### Ionisation energy, electron affinity and band gap of films that contain nitrogen

Below are the ionisation energy, electron affinity and band gap of 10 films that contain nitrogen. The values are results of HSEsol calculations carried out with the unnamed plane-wave code. Structural relaxation had been carried out beforehand with PBEsol.

| crystal | crystal structure | film | ionisation energy (eV) | electron affinity (eV) | band gap (eV) |
|---|---|---|---|---|---|
| Al2GaInN4(100) | I-4 | 9.1 Å | 5.32 | 4.183 | 1.137 |
| SiGeN2O(100) | P2_1 | 9.6 Å | 7.72 | 3.361 | 4.354 |
| InAlN2(11-20) | R-3m | 6.2 Å | 5.02 | 4.662 | 0.356 |
| InN(10-10) | wurtzite | 9.2 Å | 5.68 | 4.678 | 0.999 |
| NaLi2Sc3N3Cl3(010) | Cm | 10.0 Å | 5.23 | 1.766 | 3.463 |
| GaAlN2(11-20) | R3m | 4.7 Å | 6.15 | 3.584 | 2.562 |
| Sc4InN5(100) | C2/m | 13.8 Å | 3.68 | 3.227 | 0.458 |
| YSc2N3(001) | Immm | 9.8 Å | 4.19 | 3.192 | 0.994 |
| Y3AlN4(11-20) | R-3m | 5.0 Å | 3.38 | 2.481 | 0.902 |
| Sc3AlN4(010) | C2/m | 7.7 Å | 3.96 | 2.359 | 1.605 |

Crystals with a larger band gap mostly also have a higher ionisation energy. The trend is broken by NaLi2Sc3N3Cl3(010) and InN(10-10). With 3.463 eV, NaLi2Sc3N3Cl3(010) has a larger band gap than InN(10-10) with 0.999 eV, but the ionisation energy of NaLi2Sc3N3Cl3(010) (5.23 eV) is lower than that of InN(10-10) (5.68 eV). Y3AlN4(11-20) and InAlN2(11-20) form another exception. Although Y3AlN4(11-20) has a larger band gap than InAlN2(11-20) (0.902 eV and 0.356 eV), the ionisation energy of Y3AlN4(11-20) (3.38 eV) is lower than that of InAlN2(11-20) (5.02 eV).